## Computed maximum gap near the Fermi level and distance to the site's neighbours of point defects in crystals that contain gallium

Using PBEsol in the unnamed code, we calculated the maximum gap near the Fermi level and distance to the site's neighbours of 14 point defects in crystals that contain gallium, which the table below summarizes.

| crystal | crystal structure | defect | max. gap near the Fermi level (eV) | mean distance to neighbours (Å) |
|---|---|---|---|---|
| GaInSe2 | – | Hg-doped, sheet, cell of 32 atoms | 1.5 | 2.7272 |
| GaAlP2 | P3m1 | Cd-doped, cell of 36 atoms | 1.4 | 2.4886 |
| GaInTe2 | – | Zn-doped, sheet, cell of 36 atoms | 1.0 | 2.6368 |
| GaP | zinc blende | 3.7% Se | 0.5 | 2.5237 |
| Ga5In2P7 | Imm2 | 10% Hg | 0.8 | 2.4892 |
| Al4GaAs5 | Cm | Pb-doped, cell of 50 atoms | 1.0 | 2.7423 |
| GaAlN2 | Cm | 11.1% Sn | 2.3 | 2.1143 |
| InGaZnO4 | R3m | Hf-doped, cell of 49 atoms | 1.2 | 2.1143 |
| Y6ScGaN8 | C2/m | 12.5% O | 0.6 | 2.5215 |
| Ga2TeSe2 | I4_1md | As-doped, cell of 30 atoms | 1.2 | 2.4335 |
| Al2GaIn2P5 | R3m | Ge-doped, cell of 40 atoms | 0.8 | 2.3706 |
| Ga2AsP | Pmn2_1 | Si-doped, cell of 32 atoms | 1.0 | 2.3710 |
| Ga3Te2Se | – | 8.33% Sb, sheet | 1.4 | 2.6434 |
| GaAs | wurtzite | In-doped, cell of 36 atoms | 0.3 | 2.5904 |

Values of the maximum gap near the Fermi level lie between 0.3 eV, for In-doped GaAs, and 2.3 eV, for GaAlN2 with 11.1% Sn. The distance to the site's neighbours and the maximum gap near the Fermi level show no clear relation in this set.